This table gives computed density of states near the Fermi level, volume per atom and maximum zone-centre phonon frequency without LO shift for 6 crystals that contain tungsten. The calculations used PBEsol as implemented in VASP 6.6.1.

\begin{tabular}{lrrrr}
\hline
crystal & structure & DOS within 0.2 eV of the Fermi level (states/eV per atom) & volume per atom (Å³) & max. phonon at Γ, no LO shift (cm⁻¹) \\
\hline
TiWO4 & Cmmm & 0.587 & 10.77 & 690.94 \\
VWC2 & Pmm2 & 0.720 & 9.71 & 649.68 \\
TiWGe2 & Pmm2 & 0.413 & 15.39 & 334.07 \\
NbWSe4 & Cmmm & 0.691 & 21.76 & 278.97 \\
WMo & Cmmm & 0.534 & 15.54 & 252.16 \\
TiW & Cmmm & 1.349 & 15.64 & 240.65 \\
\hline
\end{tabular}

TiWO4 has the highest maximum zone-centre phonon frequency without LO shift in the table, at 690.94 cm⁻¹. TiW has the lowest, at 240.65 cm⁻¹. Crystals with a higher maximum zone-centre phonon frequency without LO shift tend to have a smaller volume per atom. The trend is not strict. TiWO4 and VWC2 run against this trend. TiWO4 has the higher maximum zone-centre phonon frequency without LO shift (690.94 cm⁻¹ against 649.68 cm⁻¹). Yet its volume per atom is larger (10.77 Å³ against 9.71 Å³).